### Computed distance to the site's neighbours and change in volume per atom of point defects in crystals that contain barium

For 14 point defects in crystals that contain barium, the distance to the site's neighbours and change in volume per atom were computed at the PBEsol level with VASP. The values are given in the table.

\begin{tabular}{lrrrr}
\hline
crystal & crystal structure & defect & mean distance to neighbours (Å) & change in volume (\%) \\
\hline
Ba4Ta2O9 & P6\_3/m & La-doped, cell of 30 atoms & 2.366 & -4.05 \\
Ba2TaFeO6 & P4/mmm & 8.33\% N & 1.907 & -2.17 \\
BaAg5 & P6/mmm & 3.33\% Zn, −0.8\% biaxial strain in the (0001) plane & 2.772 & -0.84 \\
Ba2TaGaO6 & Fm-3m & In-doped, cell of 40 atoms & 2.819 & -0.79 \\
Ba2ZnTeO6 & Fm-3m & Rb-doped, cell of 30 atoms & 2.924 & 0.27 \\
BaSrZrHfO6 & P4/mmm & Sb-doped, cell of 40 atoms & 2.104 & 0.37 \\
Ba2TiPbO6 & Fm-3m & 4.17\% N & 2.071 & 0.54 \\
BaPtSb & P-6m2 & Bi-doped, cell of 24 atoms & 2.719 & 0.64 \\
Ba2LaCu3O7 & Pmmm & 7.14\% N & 1.888 & 0.65 \\
BaZr2PbO6 & Pmm2 & 16.7\% F & 2.154 & 1.19 \\
Ba2TaSnO6 & P4/mmm & 16.7\% H & 2.129 & 1.48 \\
Ba2Ge & Pnma & Sn-doped, cell of 24 atoms & 3.597 & 1.66 \\
BaSnO2 & P4mm & 12.5\% In & 2.242 & 2.37 \\
Ba2LaTaCu2O8 & P4/mmm & In-doped, cell of 28 atoms & 2.081 & 2.99 \\
\hline
\end{tabular}

The largest change in volume per atom in the table was found for In-doped Ba2LaTaCu2O8, at 2.99 %, and the smallest for La-doped Ba4Ta2O9, at −4.05 %. The values gave no indication of a clear link between the change in volume per atom and the distance to the site's neighbours. The crystals Bi-doped BaPtSb and Ba2LaCu3O7 with 7.14% N had nearly the same change in volume per atom (0.64 % and 0.65 %) but clearly different values of distance to the site's neighbours (2.719 Å and 1.888 Å).